**Results for point defects in crystals that contain germanium: defect formation energy, outward shift of the neighbours and maximum shift of a host atom**

The table lists the defect formation energy, outward shift of the neighbours and maximum shift of a host atom of 8 point defects in crystals that contain germanium, which I calculated with PET-OMAD-S in UPET.

| crystal | crystal structure | defect | defect formation energy (eV) | mean outward shift of neighbours (Å) | max. shift of a host atom (Å) |
|---|---|---|---|---|---|
| Ge3Sn | P6_3mc | Sn-on-Ge antisite (next to 1 Ge and 3 Sn), cell of 32 atoms | 0.2 | 0.12 | 0.15 |
| Ge3C | R3m | Ge vacancy (next to 1 C), cell of 27 atoms | 0.0 | 0.09 | 0.51 |
| Si3GeSn2 | P3m1 | Ge-on-Si antisite (next to 3 Si and 1 Sn), cell of 24 atoms | −0.1 | 0.04 | 0.04 |
| Ge5As3 | Pm-3m | As-on-Ge antisite (next to 6 Ge), cell of 32 atoms | −0.5 | 0.00 | 0.01 |
| Sc5Ta5Ge6 | Pm | Ta vacancy (site 1 of 4), cell of 31 atoms | 1.8 | −0.08 | 0.16 |
| ZrPtGe2 | Pmn2_1 | Pt vacancy, cell of 31 atoms | 1.7 | −0.14 | 0.24 |
| GeSe | R3m | Se vacancy, cell of 31 atoms | 2.0 | −0.25 | 1.00 |
| SiGe3Sn4 | Pm | Sn vacancy (site 1 of 4), cell of 31 atoms | 2.1 | −0.57 | 0.65 |

In general, where the outward shift of the neighbours is larger, the defect formation energy tends to be lower. This does not hold for the Sn-on-Ge antisite in Ge3Sn and the As-on-Ge antisite in Ge5As3. With 0.12 Å against 0.00 Å, the Sn-on-Ge antisite in Ge3Sn has the larger outward shift of the neighbours, yet its defect formation energy is higher: 0.2 eV against −0.5 eV. The Sn-on-Ge antisite in Ge3Sn has the largest outward shift of the neighbours in the table (0.12 Å), and the Sn vacancy in SiGe3Sn4 has the smallest outward shift of the neighbours (−0.57 Å).

The defects are neutral, and their energies refer to atoms exchanged with the pure elements.